For this exercise we take 9 films that contain platinum and tabulate their density of states near the Fermi level and work function. Every value was calculated with PBE, using VASP.

| crystal | crystal structure | film | DOS within 0.2 eV of the Fermi level (states/eV per atom) | work function (eV) |
|---|---|---|---|---|
| PtIrO4(100) | P-42_1m | 9.1 Å | 0.609 | 6.658 |
| NiPtGe2(100) | Pmn2_1 | 3.6 Å | 0.430 | 4.888 |
| Pt2W5Si5Ge3(100) | – | 8 Å, Pt at the surface | 0.737 | 4.838 |
| Al5NiPt2Ru2(110) | P4mm | 6.5 Å | 0.494 | 4.713 |
| CuPtSn2(010) | Pnnm | 10.7 Å | 0.609 | 4.360 |
| Cu3AgPt(001) | – | 13 Å, Ag at the surface | 0.414 | 4.320 |
| Hf4CdPt(100) | C2/m | 11.5 Å | 1.244 | 4.163 |
| In4AuPt(11-20) | R-3m | 4.6 Å | 0.536 | 4.096 |
| PdPtBiSb(11-20) | P3m1 | 4.3 Å | 0.509 | 3.825 |

The work function does not follow the density of states near the Fermi level in any obvious way here. At one end of the range of densities of states near the Fermi level stands Hf4CdPt(100), with 1.244 states/eV per atom. At the other end is Cu3AgPt(001), with 0.414 states/eV per atom.